Calculated band gap and effective electron mass of crystals of three elements

Calculated values of band gap and effective electron mass are given below for 15 crystals of three elements. All calculations were performed with HLE17 in VASP. The geometries used here were obtained from an earlier relaxation with HSE06.

```
crystal          structure  band gap (eV)  electron mass (mₑ)
LaTaO4              Cmc2_1          2.863                 5.6
Zr3TiO8              I-42m          3.429                 3.4
ScAgS2               I-42d          2.311                 1.6
Cs2PtCl6             Fm-3m          2.404                 1.5
Rb2PtCl6             Fm-3m          2.301                 1.2
K2PtCl6              Fm-3m          2.222                 1.0
TaNbO5                  Cm          3.020                 0.8
SbNO            I2_12_12_1          1.661                 0.7
Pt8SeS7                 P1          0.315                 0.5
Sc3Ga5N8             I-4m2          2.676                 0.3
HfPbN2              P4/nmm          1.218                 0.3
InAgS2               I-42d          1.462                 0.2
CaGeO3    cubic perovskite          1.210                 0.2
Pb2TeSe             P4/mmm          0.908                 0.2
ZnSiAs2              I-42d          1.332                 0.1
```

The band gap is largest for Zr3TiO8 and smallest for Pt8SeS7, with values of 3.429 eV and 0.315 eV respectively. In general, the effective electron mass is larger where the band gap is larger. Not all crystals follow this pattern. For TaNbO5, the band gap is 3.020 eV and thus larger than the 2.311 eV of ScAgS2, while the effective electron mass of TaNbO5 (0.8 mₑ) is smaller than that of ScAgS2 (1.6 mₑ). The band gap increases steadily down the group in the series K2PtCl6 2.222 eV, Rb2PtCl6 2.301 eV, Cs2PtCl6 2.404 eV, in which only one element is varied.